Band gap and density of crystals that contain sulfur

Below are 10 crystals that contain sulfur. For each one the table gives the band gap and density, as calculated with r2SCAN+rVV10 in the unnamed plane-wave code.

| crystal | band gap (eV) | density (g/cm³) |
|---|---|---|
| CS2 (Pa-3) | 3.37 | 1.62 |
| Be4CdSe2S3 (R3m) | 2.54 | 3.86 |
| CdS (zinc blende) | 1.52 | 4.79 |
| Ge4SeS3 (Pm) | 1.29 | 4.45 |
| RbY2CuS4 (Cmcm) | 1.16 | 4.10 |
| Mo4TeS7 (Cm) | 0.71 | 5.34 |
| GeBiSbS4 (R3m) | 0.27 | 5.27 |
| ZrNbTe2S2 (P-6m2) | 0.00 | 5.78 |
| LaZnSbS (P4/nmm) | 0.00 | 5.95 |
| TiMoS4 (C2/m) | 0.00 | 4.10 |

For density, the extremes are LaZnSbS (5.95 g/cm³), with the highest value, and CS2 (1.62 g/cm³), with the lowest value. On the whole, density and band gap pull in opposite directions here: where the density is higher, the band gap is usually smaller. Counterexample: Mo4TeS7, density 5.34 g/cm³, band gap 0.71 eV, against TiMoS4, density 4.10 g/cm³, band gap 0.00 eV. The density is higher for Mo4TeS7, the band gap larger. CdS also breaks the pattern relative to RbY2CuS4. With 4.79 g/cm³, its density is higher than the 4.10 g/cm³ of RbY2CuS4, while its band gap is larger, at 1.52 eV compared with 1.16 eV.